We report calculated elastic constant C12 and mean nearest-neighbour distance for 10 crystals that contain oxygen. Calculations used PBE+U in the unnamed plane-wave code.

| crystal | C12 (GPa) | mean nearest-neighbour distance (Å) |
|---|---|---|
| SrCeO3 (P3m1) | 123.79 | 2.3077 |
| PbZrO3 (cubic perovskite) | 87.69 | 2.2666 |
| HfPbO3 (cubic perovskite) | 86.94 | 2.2555 |
| SnPbO3 (cubic perovskite) | 88.92 | 2.2324 |
| Sr2ZrNbO6 (P4/mmm) | 77.83 | 2.2147 |
| La2SnPbO6 (R-3) | 90.21 | 2.2059 |
| PbTiO3 (cubic perovskite) | 117.90 | 2.1514 |
| AlGaCu2O4 (P-3m1) | 77.63 | 1.9233 |
| HfGeO4 (F-43m) | 86.00 | 1.7840 |
| ZrSiO4 (F-43m) | 93.85 | 1.6882 |

Elastic constant C12 varies independently of mean nearest-neighbour distance across the listed crystals, as far as the table shows.